**Table of volume per atom and minimum direct gap for crystals of space group Pm**

Below are 13 crystals of space group Pm with their volume per atom and minimum direct gap. All values were calculated with LDA using VASP 6.6.1. As usual with LDA, the volumes are likely slightly smaller than measured and the densities slightly higher.

| crystal | volume per atom (Å³) | minimum direct gap (eV) |
|---|---|---|
| Ge2SiN4 | 11.5 | 3.1 |
| AlBN2 | 9.2 | 3.1 |
| SiC2N4 | 7.3 | 2.5 |
| YAlGa2N4 | 12.3 | 2.2 |
| CaCdSn2O4 | 17.4 | 1.4 |
| Al2GaInP4 | 21.1 | 1.3 |
| TaVO5 | 11.9 | 1.2 |
| B2SbAs | 15.5 | 0.8 |
| Al2InBP4 | 18.7 | 0.7 |
| Sn4TeSeS2 | 25.7 | 0.6 |
| GaIn5P6 | 23.9 | 0.6 |
| AlGaSbP | 23.7 | 0.4 |
| In7BAs2P6 | 23.5 | 0.2 |

Sn4TeSeS2 comes out on top for volume per atom with 25.7 Å³, while SiC2N4 sits at the bottom with 7.3 Å³. In most cases, the crystals with a larger minimum direct gap show a smaller volume per atom.

Not every pair fits. The minimum direct gap of Sn4TeSeS2 is larger than that of In7BAs2P6 (0.6 eV against 0.2 eV), and still the volume per atom of Sn4TeSeS2 is larger (25.7 Å³ against 23.5 Å³). On average, the volume per atom is 10.1 Å³ for the 4 crystals that contain nitrogen and 20.2 Å³ for the rest.